This entry gives the calculated density of states near the Fermi level, formation energy and mean nearest-neighbour distance for 17 crystals of space group C2/m, obtained with LDA in SIESTA 5.4.2. The formula of each crystal fixes its mean atomic mass, so this column is not a calculated result.

\begin{tabular}{lrrrr}
\hline
crystal & DOS within 0.2 eV of the Fermi level (states/eV per atom) & formation energy (eV/atom) & mean atomic mass (u) & mean nearest-neighbour distance (Å) \\
\hline
TaW6 & 0.369 & -0.06 & 183.4 & 2.71 \\
TaIr5 & 0.842 & -0.37 & 190.3 & 2.70 \\
HfWSi4 & 0.276 & -0.44 & 79.1 & 2.62 \\
Ni3Sn2Bi2 & 0.456 & 0.03 & 118.8 & 2.60 \\
TaPt2Te2Se4 & 0.641 & -0.29 & 126.9 & 2.59 \\
Ni3Sn4 & 0.387 & -0.21 & 93.0 & 2.55 \\
VPt2Te2Se4 & 0.580 & -0.33 & 112.5 & 2.54 \\
TaWSe2S2 & 0.497 & -0.79 & 97.8 & 2.46 \\
PdAs2S6 & 0.247 & -0.22 & 49.8 & 2.28 \\
Hf2CN & 0.221 & -1.81 & 95.7 & 2.25 \\
Hf5C2N3 & 0.219 & -1.95 & 95.8 & 2.24 \\
ZrHf3N4 & 0.292 & -2.42 & 85.3 & 2.23 \\
Ta2CN & 0.295 & -1.17 & 97.0 & 2.17 \\
Ti4CN3 & 0.351 & -2.12 & 30.7 & 2.09 \\
NiHgPd2O4 & 0.451 & -0.71 & 67.0 & 1.94 \\
CoHgPd2O4 & 0.490 & -0.80 & 67.0 & 1.92 \\
Li2N3 & 0.082 & -0.26 & 11.2 & 1.61 \\
\hline
\end{tabular}

The table places TaW6 at the top in mean nearest-neighbour distance with 2.71 Å and Li2N3 at the bottom with 1.61 Å. In most pairs of crystals, the one with the higher mean atomic mass also has the larger mean nearest-neighbour distance. TaWSe2S2 runs against this trend. Its mean atomic mass is higher than that of HfWSi4 (97.8 u against 79.1 u), yet its mean nearest-neighbour distance is smaller (2.46 Å against 2.62 Å). Likewise, Ta2CN has a higher mean atomic mass than PdAs2S6 (97.0 u against 49.8 u) and still a smaller mean nearest-neighbour distance (2.17 Å against 2.28 Å).